For 15 crystals of space group P3m1, the effective electron mass and effective hole mass were calculated with mBJ, using VASP. The values are collected below. These values rest on structures relaxed earlier with PBEsol.

```
crystal      electron mass (mₑ)  hole mass (mₑ)
Zn2HgTeSe2                 0.13            0.28
Al2SbAs                    0.16            0.29
GaAl3As4                   0.16            0.30
MgZn2TeSe2                 0.23            0.38
Al2AsP                     0.35            0.40
Cd4Te2SeS                  0.19            0.41
ZnCd3Se2S2                 0.22            0.55
Zn2SeS                     0.24            0.61
ZrHfTiPb3O9                1.98            0.77
HgPbS2                     0.31            0.80
YAlInN3                    0.56            0.82
Mg3ZnSe2S2                 0.32            0.84
ZnSiN2                     0.30            0.85
HfHgCO                     0.44            1.39
ZrHgCO                     0.49            1.54
```

No crystal here has an effective hole mass above that of ZrHgCO, which is 1.54 mₑ, and none has one below that of Zn2HgTeSe2, which is 0.28 mₑ. Crystals with a larger effective electron mass mostly have a larger effective hole mass as well, though not in every case.

Compare ZrHfTiPb3O9 and ZnSiN2: the effective electron mass is 1.98 mₑ for ZrHfTiPb3O9 and 0.30 mₑ for ZnSiN2, while the effective hole mass is 0.77 mₑ and 0.85 mₑ. So here the larger effective electron mass goes with the smaller effective hole mass. Al2AsP and Zn2SeS likewise do not follow the pattern. Al2AsP has a larger effective electron mass than Zn2SeS (0.35 mₑ and 0.24 mₑ), while its effective hole mass is smaller, at 0.40 mₑ for Al2AsP and 0.61 mₑ for Zn2SeS. Taking only the 3 crystals that contain oxygen, the mean effective hole mass comes to 1.23 mₑ, against 0.54 mₑ for the remaining ones.